# Density of states near the Fermi level and mean nearest-neighbour distance for a set of crystals that contain tantalum

Shown below are 12 crystals that contain tantalum with their density of states near the Fermi level and mean nearest-neighbour distance. All values were calculated with PBE using VASP.

```
crystal    structure  DOS within 0.2 eV of the Fermi level (states/eV per atom)  mean nearest-neighbour distance (Å)
ZrTa          P4/mmm                                                       1.56                                2.920
TaCo6W        P4/mmm                                                       0.90                                2.532
TaNb4N5        P-6m2                                                       0.09                                2.241
Hf2TaNbC4     P4/mmm                                                       0.29                                2.264
TaAlCo4        F-43m                                                       1.28                                2.466
TiTa3Ru4        Cmmm                                                       0.94                                2.691
TiTaAlRu        P4mm                                                       1.14                                2.716
Ta2Cr3CN4       P3m1                                                       0.51                                2.094
TiTa2W2           Cm                                                       1.10                                2.763
TaIrO4          Cmmm                                                       0.25                                2.018
Ta4C5           I4/m                                                       0.37                                2.164
Ta2NbVC4      P4/mmm                                                       0.46                                2.210
```

The mean nearest-neighbour distance generally follows the density of states near the Fermi level. A higher density of states near the Fermi level usually comes with a larger mean nearest-neighbour distance, though not in every case. Ta2Cr3CN4 and TaNb4N5 go against this tendency. The density of states near the Fermi level of Ta2Cr3CN4 is higher (0.51 states/eV per atom against 0.09 states/eV per atom), while its mean nearest-neighbour distance is smaller: 2.094 Å against 2.241 Å.

TaAlCo4 and TiTa3Ru4 also go against the trend. TaAlCo4 has the higher density of states near the Fermi level of the two, 1.28 states/eV per atom against 0.94 states/eV per atom, and still its mean nearest-neighbour distance is smaller, with 2.466 Å for TaAlCo4 and 2.691 Å for TiTa3Ru4. Grouping the table shows a mean density of states near the Fermi level of 0.28 states/eV per atom among the 3 crystals that contain niobium and of 0.89 states/eV per atom among the remainder.